## Calculated formation energy and volume per atom of crystals of space group Pna2_1

For 9 crystals of space group Pna2_1, the table gives the formation energy and volume per atom as calculated with PBE in VASP. Mean atomic masses are taken from the formulas, not from the calculations.

```
crystal  formation energy (eV/atom)  mean atomic mass (u)  volume per atom (Å³)
ScAlN2                        -1.50                  25.0                 12.36
NaGaO2                        -1.87                  31.2                 13.72
MnAsP4                         0.01                  42.3                 15.92
CrAsP4                         0.04                  41.8                 16.27
NiAsP4                        -0.03                  42.9                 17.10
MgSiP2                        -0.44                  28.6                 21.27
InNiSb                        -0.08                  98.4                 21.31
SnO2                          -1.31                  50.2                 21.31
MgSiSb2                       -0.04                  74.0                 31.08
```

The volume per atom ranges from 12.36 Å³ for ScAlN2 to 31.08 Å³ for MgSiSb2. As a tendency, a larger volume per atom is found together with a higher mean atomic mass. One exception is MnAsP4, whose mean atomic mass (42.3 u) is higher than that of MgSiP2 (28.6 u) while its volume per atom (15.92 Å³) is smaller than that of MgSiP2 (21.27 Å³).